We calculate the band gaps of 10 crystals that contain lutetium. We use HSE06 and run the calculations in the unnamed code. The table below shows the results. The crystal structures come from an earlier relaxation with PBEsol. The formula fixes the mean atomic mass. The calculations do not produce it.

```
crystal,structure,band gap (eV),mean atomic mass (u)
Lu2Y2O,P4/mmm,0.0,108.8
LuScTa2O8,Cm,5.3,59.2
Cs3La2LuS6,C2/m,3.2,87.0
LuCrO3,Pnma,4.2,55.0
Lu2Cl3F3,P-6m2,5.9,64.2
Lu2BiN,P4/nmm,0.0,143.2
LuTaO4,P2_1,4.8,70.0
Lu2Si2O7,C2/m,6.6,47.1
Cs3LaLu2S6,C2/m,3.1,90.0
LaLuIn2O6,R32,4.2,64.0
```

As a rule, a higher mean atomic mass comes with a smaller band gap. The rule is a tendency, not a law. LuCrO3 has a mean atomic mass of 55.0 u and a band gap of 4.2 eV. Lu2Cl3F3 has a higher mean atomic mass, 64.2 u. Its band gap, 5.9 eV, is nonetheless larger. This pair goes against the trend. These results say nothing about whether each crystal can be made. Some of the crystals exist only on paper.